The table below lists the band gaps of 13 crystals of space group I-42m, which we calculate with r2SCAN in VASP 6.6.1. The crystal structures come from an earlier relaxation with PBEsol. The column for mean atomic mass comes from the formula alone and not from the calculations.

| crystal | band gap (eV) | mean atomic mass (u) |
|---|---|---|
| LaLuAl2O6 | 4.4 | 46.38 |
| La2WO6 | 4.4 | 61.96 |
| SrHfAl2O6 | 3.7 | 41.61 |
| Zr3HfS8 | 1.2 | 59.05 |
| ZrZnCu2Se4 | 1.0 | 74.95 |
| Pt4TeS3 | 0.5 | 125.51 |
| Cu2ZnSnS4 | 0.3 | 54.93 |
| In8As7P | 0.2 | 92.12 |
| ZnCu2GeTe4 | 0.0 | 96.94 |
| GaIn3Se4 | 0.0 | 91.26 |
| CdCu2SnSe4 | 0.0 | 84.26 |
| ZnCu2PbSe4 | 0.0 | 89.44 |
| LiZr4CuSb6 | 0.0 | 97.16 |

Of the crystals in the table, 3 contain oxygen. Their mean band gap is 4.2 eV, that of the others 0.3 eV. On the whole, the band gap falls as the mean atomic mass rises, with some exceptions. An exception is Pt4TeS3: its mean atomic mass of 125.51 u is higher than that of CdCu2SnSe4 (84.26 u), while its band gap of 0.5 eV is larger than that of CdCu2SnSe4 (0.0 eV).